Computed formation energies for crystals of three elements

Here are the calculated formation energies of 12 crystals of three elements. Method: PBE, run in VASP. The column with mean atomic mass needs no calculation. The formula fixes it.

```
crystal   structure  mean atomic mass (u)  formation energy (eV/atom)
Na3BiO4        P2/c                 42.74                       -1.39
Ni3Mo2P    P6_3/mmc                 66.49                       -0.31
In6Sb5P       P-3m1                110.72                        0.03
Y3Mn6Al2      I-42m                 59.12                       -0.07
MoSi2C3        Imm2                 31.36                        0.22
Ba2Ga3Co       Fmmm                 90.46                       -0.22
Al7Cu4Ru       Pmmm                 45.34                       -0.12
InPt2Sb      P2_1/m                156.69                       -0.35
ZnCo2Se4     spinel                 71.30                       -0.38
GaIn3As4         Cm                 89.23                       -0.24
AlGa2As3       Imm2                 65.20                       -0.39
NiAgSb       Pna2_1                 96.11                        0.04
```

The formation energy and the mean atomic mass show no clear relation in this table.